We calculate the density, formation energy and volume per atom of 8 crystals that contain tellurium with PBE+D3(BJ), using VASP 6.6.1, and collect the results in the table below.

```
crystal,structure,density (g/cm³),formation energy (eV/atom),volume per atom (Å³)
GaSbTe2Se,R3m,6.5,-0.210,27.00
Hf4Te4SeS3,P3m1,7.6,-1.199,25.52
ZrSnTeSeS2,P3m1,5.4,-0.862,24.76
InTe,NiAs type,6.7,-0.280,29.85
MnFeTeSe,Pmm2,6.8,-0.194,19.24
Sb4Te5Se,Cm,6.6,-0.097,30.19
As8Te9,R-3m,6.5,-0.003,26.11
Sn2Te2SeS,P2/m,6.1,-0.247,27.59
```

Across the table, volume per atom and formation energy vary without a clear pattern between them. Sb4Te5Se shows the largest volume per atom in the table, at 30.19 Å³, while MnFeTeSe has the smallest, at 19.24 Å³.